Crystals of two elements: density and density of states near the Fermi level

The following 10 crystals of two elements are listed with their density and density of states near the Fermi level, as calculated with LDA+U in the program VASP.

```
crystal   structure  density (g/cm³)  DOS within 0.2 eV of the Fermi level (states/eV per atom)
WO2        P4_2/mnm           11.048                                                      0.246
LuIn3    Cu3Au type            9.675                                                      0.426
GdIn3    Cu3Au type            8.932                                                      0.469
CdO       rock salt            8.450                                                      0.215
GdAs      rock salt            8.030                                                      0.125
LaIn3    Cu3Au type            7.945                                                      0.523
GdP       rock salt            7.008                                                      0.125
MgIn3    Cu3Au type            6.667                                                      0.375
MoO2       P4_2/mnm            6.236                                                      0.053
NbO2       P4_2/mnm            5.888                                                      0.506
```

Knowing the density of a crystal in this table says little about its density of states near the Fermi level. Of the crystals in the table, LaIn3 has the highest density of states near the Fermi level at 0.523 states/eV per atom, and MoO2 has the lowest, at 0.053 states/eV per atom.